Density of states near the Fermi level and maximum shift of a host atom calculated for point defects in crystals that contain hafnium

r2SCAN calculations with the unnamed code were performed for 6 point defects in crystals that contain hafnium, and the resulting density of states near the Fermi level and maximum shift of a host atom are given in the table.

```
crystal,crystal structure,defect,DOS within 0.4 eV of the Fermi level (states/eV per atom),max. shift of a host atom (Å)
HfMo2,cubic Laves,"H interstitial, cell of 25 atoms",0.498,0.06
Hf3TiN4,C2/m,"N vacancy (site 4 of 5), cell of 47 atoms",0.345,0.06
ZrHfN2,P-6m2,"N vacancy, cell of 47 atoms",0.272,0.08
HfN,NiAs type,"Hf vacancy, cell of 35 atoms",0.231,0.11
Hf2Ti2C3N,R-3m,"Ti vacancy, cell of 31 atoms",0.194,0.14
ZrHfV4,F-43m,"V vacancy, cell of 23 atoms",1.712,0.18
```

A clear connection between maximum shift of a host atom and density of states near the Fermi level cannot be established from these data.